Each row of the table corresponds to one of 8 films that contain indium and gives its band gap and electron affinity. The values were calculated with optB88-vdW using CP2K 2026.2. Structural relaxation was done in a separate, earlier step with r2SCAN, and the values here were computed on the resulting structures.

| crystal | crystal structure | film | band gap (eV) | electron affinity (eV) |
|---|---|---|---|---|
| Al3In2P5(11-20) | R3m | 8.0 Å | 1.51 | 4.24 |
| YScInN3(010) | Imm2 | 4.7 Å | 1.40 | 2.70 |
| Ga4InP5(010) | Cm | 7.8 Å | 1.31 | 4.24 |
| GaInAs2(11-20) | R3m | 8.3 Å | 0.94 | 4.15 |
| InBP2(11-20) | R3m | 7.3 Å | 0.69 | 4.53 |
| GaIn4Sb5(100) | I-4m2 | 9.3 Å | 0.49 | 4.21 |
| GaIn5N6(10-10) | P31m | 10.4 Å | 0.38 | 5.13 |
| Sc5InN6(100) | C2/m | 14.3 Å | 0.29 | 3.46 |

Among the crystals listed, the largest electron affinity belongs to GaIn5N6(10-10) (5.13 eV) and the smallest electron affinity to YScInN3(010) (2.70 eV). No clear trend connects the band gap with the electron affinity here. For the 4 crystals that contain gallium, the mean electron affinity comes to 4.43 eV, against 3.73 eV for the other entries.